The table below lists the Fermi velocity and mean nearest-neighbour distance of 12 crystals of two elements, which I calculated with PBEsol in GPAW 26.7.0.

| crystal | mean Fermi velocity (×10⁵ m/s) | mean nearest-neighbour distance (Å) |
|---|---|---|
| LiMg (R-3m) | 8.69 | 3.0840 |
| AlP (rock salt) | 6.57 | 2.5201 |
| Li3Cd (Fm-3m) | 7.84 | 2.8507 |
| TeSe (wurtzite) | 3.33 | 2.7275 |
| Cu2Pd (I4/mmm) | 8.53 | 2.4928 |
| V3Pt (Cu3Au type) | 2.78 | 2.6813 |
| NiPt (R-3m) | 3.33 | 2.6052 |
| FeCo3 (Pmmm) | 3.03 | 2.4505 |
| AlSb (P6_3/mmc) | 5.66 | 2.6885 |
| Sc3Sn (Cu3Au type) | 1.93 | 3.1404 |
| Ga3Au (Amm2) | 10.61 | 2.6860 |
| TiGa (P4/mmm) | 4.24 | 2.7779 |

- Of the crystals in the table, Sc3Sn has the largest mean nearest-neighbour distance (3.1404 Å) and FeCo3 the smallest (2.4505 Å).
- If there is a connection between mean nearest-neighbour distance and Fermi velocity in these crystals, the table does not show it clearly.
- For V3Pt and Ga3Au the mean nearest-neighbour distance is nearly the same, 2.6813 Å and 2.6860 Å, whereas the Fermi velocity is clearly different, 2.78 ×10⁵ m/s and 10.61 ×10⁵ m/s.